## Surface energy and mean nearest-neighbour distance in films that contain silver

The surface energy and mean nearest-neighbour distance shown here were calculated for 8 films that contain silver with the unnamed plane-wave code at the PBEsol level.

| crystal | crystal structure | film | surface energy (J/m²) | mean nearest-neighbour distance (Å) |
|---|---|---|---|---|
| GaAg2BS4(100) | I-4 | 8.2 Å | 0.685 | 2.0873 |
| Ag2HgGeSe4(100) | I-42m | 8.8 Å | 0.435 | 2.4422 |
| NiCu2Ag(010) | P2_1/m | 6.6 Å | 1.606 | 2.4423 |
| Ni3Ag2Sn2(010) | Cm | 10.0 Å | 1.229 | 2.4948 |
| Li6ZnAg(10-10) | R-3m | 5.2 Å | 0.596 | 2.6412 |
| AgAu2Pt3(100) | C2 | 9.3 Å | 1.353 | 2.7474 |
| AlAg8(100) | I4/mmm | 12.8 Å | 1.185 | 2.7871 |
| AgAu(101) | P4/mmm | 11.7 Å | 1.040 | 2.8538 |

No consistent trend connects the surface energies to the mean nearest-neighbour distances in this set.